Listed here are the density, volume per atom and density of states near the Fermi level of 6 crystals that contain gold. Each value was computed with MS0 in VASP 6.6.1.

```
crystal	density (g/cm³)	volume per atom (Å³)	DOS within 0.2 eV of the Fermi level (states/eV per atom)
TiAu (CsCl type)	11.929	17.04	0.68
InNiAu2 (P4/mmm)	14.773	15.95	0.54
InAu2Pd (P4/mmm)	15.105	16.91	0.44
InCuAu2 (P4/mmm)	14.506	16.38	0.29
LuAuSi (P-6m2)	12.001	18.45	0.20
Au3PS4 (I-42m)	7.521	20.70	0.04
```

- In general, the higher the density, the smaller the volume per atom.
- Not every pair fits. For InAu2Pd the density is 15.105 g/cm³, for InNiAu2 it is 14.773 g/cm³, so InAu2Pd has the higher density. Its volume per atom, 16.91 Å³, is still larger than that of InNiAu2, 15.95 Å³.
- The mean volume per atom is 16.41 Å³ for the 3 crystals that contain indium and 18.73 Å³ for the rest.